This table lists the change in volume per atom and distance to the site's neighbours of 10 point defects in crystals that contain nitrogen. All values were calculated with MACE-MPA-0 in MACE.

```
crystal    crystal structure                      defect  change in volume (%)  mean distance to neighbours (Å)
Ti2CN                 P4/mmm   P-doped, cell of 32 atoms                  3.01                             2.30
Ti2AlN              P6_3/mmc                    6.25% Pb                  2.42                             2.52
Hf6CN5                 P-3m1   S-doped, cell of 36 atoms                  2.29                             2.47
ScInN2                  R-3m  Cd-doped, cell of 28 atoms                  1.66                             2.41
AlGaIn2N4                I-4                      25% Cd                  1.07                             2.24
HfTi5N6                 P2/m                       10% W                  0.04                             2.16
Ga3InN4                   Pm                    8.33% Si                 -1.19                             1.80
Ga3AlN4                   Pm  Si-doped, cell of 32 atoms                 -1.39                             1.79
YSc2N3                  Immm  Zr-doped, cell of 30 atoms                 -1.76                             2.28
YScInN3                 Imm2  Ti-doped, cell of 30 atoms                 -2.40                             2.22
```

Ti2AlN with 6.25% Pb has the largest distance to the site's neighbours in the table, at 2.52 Å. Si-doped Ga3AlN4 has the smallest distance to the site's neighbours, at 1.79 Å. In most cases a larger distance to the site's neighbours goes with a larger change in volume per atom.

Compare Zr-doped YSc2N3 with HfTi5N6 with 10% W. The distance to the site's neighbours is 2.28 Å for Zr-doped YSc2N3 and 2.16 Å for HfTi5N6 with 10% W. By the tendency, you would expect the opposite of what we find: the change in volume per atom of Zr-doped YSc2N3 is smaller, -1.76 % against 0.04 %. The 3 crystals that contain gallium have a mean distance to the site's neighbours of 1.94 Å. For the others the mean is 2.34 Å.